Computed effective hole mass and band gap for crystals that contain silicon

For 6 crystals that contain silicon, the table reports the effective hole mass and band gap as calculated with vdW-DF-cx in VASP. The geometries rest on a prior relaxation with PBE, a different method from the one used for the values. The mean atomic mass does not come from the calculations. It follows from the formula.

| crystal | structure | hole mass (mₑ) | band gap (eV) | mean atomic mass (u) |
|---|---|---|---|---|
| Si2Ge | Cm | 0.2 | 0.4 | 43 |
| Si9Ge | I-4m2 | 0.2 | 0.5 | 33 |
| HfSiC2 | P6_3mc | 0.4 | 1.0 | 58 |
| HfSi2Ge2Sn3O16 | Pmm2 | 1.5 | 1.5 | 41 |
| Hf3Si2Ge2SnO16 | Pmm2 | 1.6 | 1.6 | 46 |
| Mg2SiGeO6 | R3 | 2.2 | 4.5 | 25 |

The band gap and the effective hole mass mostly rise together: a larger band gap usually comes with a larger effective hole mass. The 3 crystals that contain oxygen have a mean effective hole mass of 1.8 mₑ, the others a mean of 0.3 mₑ.